**Results for point defects in crystals that contain antimony: distance to the site's neighbours and change in volume per atom**

The table lists distance to the site's neighbours and change in volume per atom for 10 point defects in crystals that contain antimony, calculated with MACE-MPA-0 in MACE 0.3.16.

\begin{tabular}{lrrrr}
\hline
crystal & crystal structure & defect & mean distance to neighbours (Å) & change in volume (\%) \\
\hline
TlSbPF & R3m & Pb-doped, cell of 28 atoms & 2.86 & 0.82 \\
Cu3SbSe4 & I-42m & Sn-doped, cell of 32 atoms & 2.62 & -0.49 \\
LaPd2Sb2 & P4/nmm & 12.5\% Pb & 2.79 & 0.84 \\
Al3Ga2SbAs4 & R3m & Cd-doped, cell of 30 atoms & 2.65 & 1.92 \\
Tl3SbTe3 & R3m & 16.7\% Zn & 3.94 & 2.41 \\
AlSb & wurtzite & 5.56\% Ge & 2.72 & 0.01 \\
Hf2CuSb3 & P-4m2 & Mg-doped, cell of 24 atoms & 2.94 & 1.59 \\
Ga4Sb3As & R3m & Si-doped, cell of 32 atoms & 2.46 & -0.65 \\
Ga5SbAs2P2 & R3m & Hg-doped, cell of 30 atoms & 2.64 & 1.30 \\
GaInSb2 & P-4m2 & 25\% Cd & 2.82 & 2.36 \\
\hline
\end{tabular}

- The largest change in volume per atom in the table belongs to Tl3SbTe3 with 16.7% Zn, at 2.41 %. At the other end is Si-doped Ga4Sb3As, with -0.65 %.
- The change in volume per atom and the distance to the site's neighbours tend to rise together: a larger change in volume per atom usually comes with a larger distance to the site's neighbours.
- Cd-doped Al3Ga2SbAs4 and Pb-doped TlSbPF go against this. The change in volume per atom is 1.92 % for Cd-doped Al3Ga2SbAs4 and 0.82 % for Pb-doped TlSbPF, while the distance to the site's neighbours is 2.65 Å for Cd-doped Al3Ga2SbAs4 and 2.86 Å for Pb-doped TlSbPF, so Cd-doped Al3Ga2SbAs4 has the smaller distance to the site's neighbours despite its larger change in volume per atom.